This screening covers 9 films that contain oxygen. For each crystal, the electron affinity and minimum direct gap were computed at the r2SCAN level using GPAW 26.7.0. The geometries used here come from an earlier relaxation with PBEsol.

| crystal | crystal structure | film | electron affinity (eV) | minimum direct gap (eV) |
|---|---|---|---|---|
| Li2O(111) | antifluorite | 7.9 Å | 0.723 | 3.41 |
| Sr2Cd3O5(001) | – | 12 Å, Sr at the surface | 1.925 | 1.40 |
| Al8In2O15(0001) | – | 11 Å, In at the surface | 2.154 | 2.54 |
| ZrO2(100) | – | 7 Å, O at the surface | 2.162 | 4.01 |
| Lu2O3(0001) | P-3m1 | 11.4 Å | 2.448 | 4.39 |
| HfTiO4(100) | I-4m2 | 7.8 Å | 3.653 | 3.82 |
| SiO2(0001) | P3_221 | 10.9 Å | 4.253 | 4.50 |
| BiVO4(001) | I4_1/a | 8.7 Å | 5.282 | 2.19 |
| GeSnO4(010) | Cmmm | 13.1 Å | 6.342 | 1.52 |

The minimum direct gap of SiO2(0001) is the largest in this set, at 4.50 eV. At the other end, Sr2Cd3O5(001) has a minimum direct gap of 1.40 eV. Knowing the minimum direct gap of a crystal in this table does not help predict its electron affinity.